## The Debye temperature and Young's modulus of crystals that contain hafnium compared

In the table that follows, each of 8 crystals that contain hafnium is listed with its Debye temperature and Young's modulus, as calculated in VASP 6.6.1 with rSCAN.

| crystal | elastic Debye temperature (K) | Young's modulus (GPa) |
|---|---|---|
| HfN (rock salt) | 515.9 | 433 |
| HfPtSi (half-Heusler) | 313.1 | 195 |
| HfPt (CsCl type) | 185.8 | 101 |
| HfNF (half-Heusler) | 452.8 | 255 |
| HfPtGe (half-Heusler) | 287.1 | 181 |
| HfSiC2 (P3m1) | 438.5 | 186 |
| HfPbO3 (cubic perovskite) | 423.0 | 249 |
| HfRu (CsCl type) | 361.5 | 276 |

- Of all the crystals in the table, HfN has the highest Debye temperature, 515.9 K, and HfPt the lowest, 185.8 K.
- As a rule, though not without exceptions, a higher Debye temperature goes together with a higher Young's modulus in this table.
- HfSiC2 and HfRu go against this tendency. HfSiC2 has the higher Debye temperature (438.5 K against 361.5 K), yet its Young's modulus is lower: 186 GPa against 276 GPa.